Maximum zone-centre phonon frequency without LO shift, volume per atom and formation energy across crystals that contain oxygen

The maximum zone-centre phonon frequency without LO shift, volume per atom and formation energy in this table came from SevenNet-l3i5 calculations run in SevenNet, one for each of the 19 crystals that contain oxygen.

| crystal | structure | max. phonon at Γ, no LO shift (cm⁻¹) | volume per atom (Å³) | formation energy (eV/atom) |
|---|---|---|---|---|
| TiSiO4 | Cmmm | 793.7 | 9.33 | -2.766 |
| NbAlO4 | P-4m2 | 671.2 | 10.21 | -2.512 |
| MgZn2O3 | I-4m2 | 566.1 | 12.34 | -1.828 |
| Ga2Ge2O7 | C2/c | 866.9 | 12.56 | -1.717 |
| AlCdAuO4 | R3m | 634.6 | 12.80 | -1.194 |
| LaYSc2O6 | P3m1 | 618.7 | 13.41 | -3.378 |
| Hf2InCuO6 | P4/mmm | 752.9 | 13.54 | -2.075 |
| Sc3Zr2N3O4 | Immm | 845.8 | 13.60 | -2.038 |
| NaLaIrO4 | I4mm | 618.5 | 13.73 | -1.831 |
| LaLuO3 | P3m1 | 508.6 | 14.74 | -3.473 |
| La2LuYO6 | Pm | 539.4 | 14.94 | -3.471 |
| BaSrTbTaO6 | F-43m | 817.0 | 15.38 | -3.133 |
| Sr2ZrPbO6 | Pmm2 | 673.6 | 15.45 | -2.414 |
| BaSrPb2O6 | Imm2 | 535.6 | 16.03 | -1.707 |
| KMg2BO3F2 | R32 | 1242.6 | 17.35 | -2.794 |
| Y4S3O3 | P2/m | 449.9 | 18.58 | -2.588 |
| HfSiSnO6 | P2 | 1023.1 | 20.49 | -2.444 |
| SrCdTeO | Cmcm | 510.5 | 24.62 | -1.309 |
| Y6O | P-31m | 384.3 | 26.92 | -0.994 |

Between formation energy and maximum zone-centre phonon frequency without LO shift we found no clear relation in this table.

Calculations of this sort did not show which of these crystals can be made, and some of them have only ever existed on paper.